Below are the density of states near the Fermi level, lattice parameter a and lattice parameter b of 7 crystals of space group Pm that contain silicon. They were calculated with VASP 6.6.1, using LAK. The mean atomic mass followed from the formula and was not part of the calculated results.

\begin{tabular}{lrrrr}
\hline
crystal & DOS within 0.2 eV of the Fermi level (states/eV per atom) & a (Å) & mean atomic mass (u) & b (Å) \\
\hline
CoPt3Si3Ge & 0.28 & 5.497 & 100 & 3.564 \\
NiPt3Si4 & 0.26 & 5.534 & 95 & 3.535 \\
NiPdPt2Si4 & 0.27 & 5.522 & 83 & 3.512 \\
Zr3TaSi2Ge2 & 0.41 & 5.330 & 82 & 3.870 \\
CoPd2PtSi4 & 0.25 & 5.527 & 72 & 3.448 \\
CoPd3Si3Ge & 0.29 & 5.642 & 67 & 3.357 \\
HfTi2Ni2Si3 & 0.79 & 4.730 & 59 & 3.690 \\
\hline
\end{tabular}

Crystals with a larger lattice parameter a mostly had a smaller lattice parameter b. NiPt3Si4 was an exception when compared with NiPdPt2Si4. Its lattice parameter a was larger, 5.534 Å against 5.522 Å, and yet its lattice parameter b was larger, 3.535 Å against 3.512 Å. At 5.642 Å, CoPd3Si3Ge showed the largest lattice parameter a of the table. HfTi2Ni2Si3 showed the smallest lattice parameter a, at 4.730 Å. The mean lattice parameter a was 5.564 Å for the 3 crystals that contain palladium, and 5.273 Å for the rest.

Calculations of this kind did not show whether all of these crystals can be made, and some exist only on paper.